## Results on net spin moment per atom and volume per atom for crystals that contain oxygen

Calculations with PBE+U in VASP 6.6.1 have now been completed for 15 crystals that contain oxygen, and the table presents the resulting net spin moment per atom and volume per atom.

| crystal | net moment per atom (μB) | volume per atom (Å³) |
|---|---|---|
| Na4CrNi3O8 (R-3m) | 0.375 | 10.35 |
| MnCoAs2O7 (C2) | 0.000 | 12.75 |
| V2MnCu3O6 (C2/m) | 0.667 | 12.00 |
| Ba2SrVO5 (I4/mcm) | 0.000 | 17.27 |
| FeNi2Cu3O6 (C2/m) | 0.583 | 11.36 |
| LiV2P2O8 (P2_1) | 0.385 | 11.42 |
| CrPbO4 (P2_1/c) | 0.000 | 15.53 |
| K2NaMn2O4 (Fddd) | 1.000 | 16.50 |
| LuMn6FeO12 (C2/m) | 1.350 | 10.52 |
| Fe3GeO5 (Pmn2_1) | 0.000 | 12.25 |
| CsMnGeO4 (Pna2_1) | 0.571 | 17.73 |
| GdMoO4F (P2_1/c) | 1.000 | 14.91 |
| Rb3Ti7FeO17 (Cm) | 0.179 | 13.51 |
| Rb5CrFe2O6 (I-42d) | 0.357 | 21.01 |
| VMn3Ga2O8 (C2/m) | 0.286 | 11.45 |

An almost identical volume per atom, 10.35 Å³ for Na4CrNi3O8 and 10.52 Å³ for LuMn6FeO12, does not lead to a similar net spin moment per atom. The values are 0.375 μB and 1.350 μB. The data do not show any evident connection between the volume per atom and the net spin moment per atom.